For 17 crystals that contain niobium, the density and formation energy were calculated with r2SCAN in VASP 6.6.1. The values are collected in the following table.

| crystal | density (g/cm³) | formation energy (eV/atom) |
|---|---|---|
| Ca2NbBiO6 (Amm2) | 3.8 | −2.610 |
| Mg2NbAlO6 (Fm-3m) | 4.1 | −2.679 |
| NaLiNb2O6 (R3) | 4.6 | −2.815 |
| K2TaNbO6 (P4mm) | 5.8 | −2.887 |
| TaNbW2S8 (Pm) | 6.7 | −0.774 |
| La2TaNbO8 (C2) | 6.8 | −3.526 |
| TiNbN2 (P2/m) | 6.8 | −1.581 |
| TaNb3O8 (Cmmm) | 6.9 | −2.826 |
| NbVN2 (Fdd2) | 7.3 | −1.328 |
| TiNbCo6 (P4/mmm) | 9.0 | −0.054 |
| Zr3NbW2N6 (Cm) | 9.9 | −1.103 |
| TaNbCN (R-3m) | 11.3 | −0.961 |
| TiTaNbRu3 (Amm2) | 11.3 | −0.484 |
| Ta3Nb2C5 (I4/mmm) | 11.6 | −0.669 |
| Ta3NbMo4 (P4/mmm) | 12.7 | −0.178 |
| Ta6NbC7 (Immm) | 13.4 | −0.723 |
| Ta5NbC3 (Cm) | 13.7 | −0.706 |

A crystal with a higher formation energy usually also has a higher density, with some exceptions. One counterexample is Ca2NbBiO6, whose formation energy of −2.610 eV/atom is higher than that of La2TaNbO8 (−3.526 eV/atom). Its density of 3.8 g/cm³ is nevertheless lower than the 6.8 g/cm³ found for La2TaNbO8. A mean density of 12.5 g/cm³ is found for the 4 crystals that contain carbon, compared with 7.4 g/cm³ for the rest.